Crystals that contain gallium: density, volume per atom and formation energy

For 11 crystals that contain gallium, the density, volume per atom and formation energy were calculated with MACE-MPA-0 using MACE 0.3.16. The results are collected in the following table. Unlike the other columns, the mean atomic mass is not obtained from the calculations but from the composition.

| crystal | density (g/cm³) | volume per atom (Å³) | formation energy (eV/atom) | mean atomic mass (u) |
|---|---|---|---|---|
| GaB2Sb3 (P3m1) | 5.85 | 21.606 | 0.308 | 76.1 |
| Ga2GeTe4 (I-4m2) | 6.09 | 28.120 | -0.093 | 103.2 |
| Ga5SbAs2N2 (P1) | 5.62 | 19.147 | -0.147 | 64.8 |
| Ga3As2P (P3m1) | 4.76 | 22.678 | -0.371 | 65.0 |
| Al3Ga2N5 (R-3m) | 5.44 | 8.861 | -0.760 | 29.0 |
| GaBiO4 (P3_121) | 5.75 | 16.481 | -1.189 | 57.1 |
| GaAgO2 (R3m) | 7.14 | 12.191 | -1.291 | 52.4 |
| Ba2Ga2HgO6 (R-3m) | 5.96 | 17.986 | -1.851 | 64.6 |
| NaGaSi2O6 (C2/c) | 3.73 | 10.914 | -2.605 | 24.5 |
| YGaO3 (R32) | 5.50 | 12.474 | -2.718 | 41.3 |
| LaAl2GaO6 (R3) | 5.56 | 10.702 | -2.871 | 35.9 |

On the whole, the formation energy is higher where the mean atomic mass is higher, though the tendency is not strict. Comparing Ba2Ga2HgO6 with Al3Ga2N5 gives a counterexample. The mean atomic mass is higher for Ba2Ga2HgO6 (64.6 u against 29.0 u), while the formation energy is lower (-1.851 eV/atom against -0.760 eV/atom). The same departure is seen for LaAl2GaO6 relative to NaGaSi2O6. Although LaAl2GaO6 has the higher mean atomic mass (35.9 u against 24.5 u for NaGaSi2O6), its formation energy, -2.871 eV/atom, is lower than that of NaGaSi2O6, which is -2.605 eV/atom.